Using CP2K 2026.2 at the LDA level, the formation energy and mean nearest-neighbour distance were computed for 7 crystals of space group Imm2, and the table below reports them. Calculations of this kind do not show whether all of these crystals can be made, and some of them exist only on paper.

\begin{tabular}{lrr}
\hline
crystal & formation energy (eV/atom) & mean nearest-neighbour distance (Å) \\
\hline
Si2Ge3Pb & 0.11 & 2.41 \\
GeSb2Te2Se2 & -0.05 & 2.68 \\
InB7PN7 & -0.13 & 1.57 \\
In5As3P2 & -0.21 & 2.56 \\
InB3N4 & -0.34 & 1.52 \\
GaB7PN7 & -0.43 & 1.51 \\
AlB7PN7 & -0.55 & 1.50 \\
\hline
\end{tabular}

Across the table, crystals with a higher formation energy mostly have a larger mean nearest-neighbour distance as well, although the link is not strict. One exception is Si2Ge3Pb compared with GeSb2Te2Se2. Although the formation energy of Si2Ge3Pb is higher, at 0.11 eV/atom against -0.05 eV/atom, its mean nearest-neighbour distance of 2.41 Å is smaller than the 2.68 Å of GeSb2Te2Se2.